Listed below are 14 crystals of three elements together with their Fermi velocity and density of states near the Fermi level, as calculated with PBEsol using FLEUR MaX-R8.1. The geometries had been optimized with PBE prior to the calculations reported here. The mean atomic mass in the table is not a calculated result but follows directly from the chemical formula.

```
crystal           mean Fermi velocity (×10⁵ m/s)  mean atomic mass (u)  DOS within 0.2 eV of the Fermi level (states/eV per atom)
Ga2TeS (R-3m)                               8.08                 74.78                                                        0.4
La2MgCu (P4/mmm)                            2.91                 91.42                                                        1.2
WMoN2 (Imm2)                                5.86                 76.95                                                        0.5
WSiGe (I4mm)                                4.72                 94.85                                                        0.2
HfTaSi2 (Cmmm)                              5.24                103.90                                                        0.5
CoCu2Sn (P4/mmm)                            3.50                 76.18                                                        0.7
TaVB2 (R-3m)                                4.59                 63.38                                                        0.3
CoAgW2 (Pmmm)                               3.17                133.62                                                        0.9
Ca2ZnPt (Amm2)                              4.88                 85.15                                                        0.6
LiAgSn2 (P-3m1)                             9.32                 88.06                                                        0.4
Zn2TeSe (R-3m)                              5.91                 84.33                                                        0.3
FeCuSe2 (P3m1)                              1.95                 69.33                                                        1.0
TiAlCo (P3m1)                               1.44                 44.59                                                        1.1
VMoN2 (P-3m1)                               4.87                 43.73                                                        0.5
```

In general, a higher Fermi velocity goes with a lower density of states near the Fermi level, although the trend is not strict. The trend does not hold for WMoN2 and TaVB2. Although the Fermi velocity of WMoN2 is higher, at 5.86 ×10⁵ m/s compared with 4.59 ×10⁵ m/s, its density of states near the Fermi level is higher: 0.5 states/eV per atom against 0.3 states/eV per atom. Among these crystals, La2MgCu has the highest density of states near the Fermi level, at 1.2 states/eV per atom, and WSiGe the lowest, at 0.2 states/eV per atom.